# Results for crystals of two elements, band gap, volume per atom and density

The table lists the band gap, volume per atom and density of 7 crystals of two elements. All values were calculated with r2SCAN+D4 in the unnamed plane-wave code.

| crystal | band gap (eV) | volume per atom (Å³) | density (g/cm³) |
|---|---|---|---|
| ThB6 (Pm-3m) | 0.00 | 9.822 | 7.171 |
| SiC (P6_3mc) | 2.60 | 10.263 | 3.244 |
| BAs (zinc blende) | 1.37 | 13.537 | 5.258 |
| ThP (CsCl type) | 0.00 | 22.282 | 9.800 |
| GaSe (P6_3/mmc) | 1.51 | 24.697 | 4.999 |
| BaS2 (C2/c) | 1.95 | 29.412 | 3.791 |
| MgTe (R3m) | 3.20 | 33.433 | 3.772 |

In most cases, a larger band gap goes with a lower density. Exceptions may occur. Against this tendency, the density of MgTe (3.772 g/cm³) is higher than that of SiC (3.244 g/cm³), although MgTe has a larger band gap (3.20 eV against 2.60 eV).